**Computed values of mean nearest-neighbour distance and density for crystals of two elements**

For 13 crystals of two elements, the mean nearest-neighbour distance and density were calculated with vdW-DF-cx, using SIESTA, and are given below. Unlike the other columns, the mean atomic mass followed directly from the chemical formula.

| crystal | structure | mean atomic mass (u) | mean nearest-neighbour distance (Å) | density (g/cm³) |
|---|---|---|---|---|
| Mo2C | CdI2 type | 68 | 2.1100 | 9.12 |
| WN | WC type | 99 | 2.1940 | 16.08 |
| TaC | rock salt | 96 | 2.2275 | 14.50 |
| GeS2 | I-42d | 46 | 2.2716 | 3.35 |
| ZrSi | zinc blende | 60 | 2.6146 | 3.60 |
| PdBr2 | R-3m | 89 | 2.6403 | 6.34 |
| AuPd | R-3m | 152 | 2.8225 | 15.71 |
| InTe | C2/m | 121 | 2.9009 | 6.45 |
| NbTe4 | P4/mcc | 121 | 2.9021 | 6.89 |
| Ag5Sn | R32 | 110 | 2.9268 | 10.04 |
| LaCl3 | P6_3/m | 61 | 2.9489 | 3.90 |
| Bi2S | P-3m1 | 150 | 2.9857 | 8.53 |
| LiMg | R-3m | 16 | 3.1042 | 1.22 |

The calculated density was highest for WN (16.08 g/cm³) and lowest for LiMg (1.22 g/cm³). Crystals with a higher density mostly had a higher mean atomic mass as well. The tendency did not hold for WN and Bi2S. WN had a density of 16.08 g/cm³ and a mean atomic mass of 99 u, while Bi2S had 8.53 g/cm³ and 150 u, so the higher density came with the lower mean atomic mass. Compared with WN, Bi2S had heavier atoms but a larger volume per atom (29.2 Å³ against 10.2 Å³), and this made it the less dense of the two. The values for TaC and InTe did not follow the tendency either. The density was 14.50 g/cm³ for TaC and 6.45 g/cm³ for InTe, so it was higher for TaC, and yet the mean atomic mass of TaC, at 96 u, was lower than the 121 u of InTe. For InTe the volume per atom was 31.2 Å³, and for TaC it was 11.1 Å³. This difference made InTe the less dense of the two, even though its atoms were heavier.